### Density of states near the Fermi level and work function across films with (11-20) faces that contain carbon

Calculated values of density of states near the Fermi level and work function for 13 films with (11-20) faces that contain carbon follow. All runs used LDA in SIESTA. Crystal structures come from a prior relaxation with PBE.

```
crystal	crystal structure	film	DOS within 0.2 eV of the Fermi level (states/eV per atom)	work function (eV)
TiWC(11-20)	P3m1	7.5 Å	0.811	3.4
ZrHfC2(11-20)	R-3m	8.3 Å	0.420	3.6
Nb2C(11-20)	CdI2 type	6.3 Å	0.860	3.2
TaSiC2(11-20)	R3m	9.6 Å	0.269	4.2
Zr3NbC4(11-20)	R-3m	4.9 Å	0.468	3.6
Si2Ge5C3(11-20)	R3m	5.2 Å	0.305	4.8
Si2GeC(11-20)	P3m1	3.5 Å	0.106	4.6
NbSiC2(11-20)	P6_3mc	8.0 Å	0.434	3.9
TaNbC(11-20)	P3m1	6.3 Å	0.923	3.3
WSiC2(11-20)	P6_3mc	7.8 Å	0.301	4.8
Si3C(11-20)	R3m	5.1 Å	0.381	5.1
TiNbAlC(11-20)	P-6m2	7.7 Å	0.590	3.4
Nb2CO(11-20)	P-6m2	4.5 Å	0.841	3.6
```

The density of states near the Fermi level tends to be lower where the work function is larger. One exception: Si3C(11-20) has a larger work function than TaSiC2(11-20) (5.1 eV against 4.2 eV), while its density of states near the Fermi level is higher (0.381 states/eV per atom against 0.269 states/eV per atom). Mean work function: 4.6 eV for the 6 crystals that contain silicon, 3.4 eV for the rest. The largest work function belongs to Si3C(11-20), the smallest to Nb2C(11-20).